We calculate the maximum atomic spin moment and formation energy of 12 crystals of space group Pmmm with PBE, using VASP 6.6.1, and collect the results in the table below.

```
crystal     max. spin moment of an atom (μB)  formation energy (eV/atom)
Y3Ga10Co                                0.00                       -0.49
V9Ga2Sn                                 0.01                       -0.13
Hf3Ti2Ta3                               0.57                        0.15
Ti2NbVS8                                0.97                       -0.98
Y3Ga10Fe                                1.42                       -0.45
Mn2Al4NiAg                              2.23                       -0.29
MgCoO2                                  2.37                       -1.68
Fe2Co3Ni3                               2.72                       -0.05
Fe2Co3Pt3                               3.02                       -0.14
Fe2Co3Pd3                               3.06                        0.00
Mn2CuIr                                 3.10                       -0.12
MnZnPd2                                 3.90                       -0.39
```

The largest value of the maximum atomic spin moment belongs to MnZnPd2 (3.90 μB) and the smallest to Y3Ga10Co (0.00 μB). Comparing the maximum atomic spin moment with the formation energy, we see no consistent pattern. The series Fe2Co3Ni3 2.72 μB, Fe2Co3Pd3 3.06 μB, Fe2Co3Pt3 3.02 μB replaces one element by its heavier group neighbours, and the maximum atomic spin moment goes up and down along the way.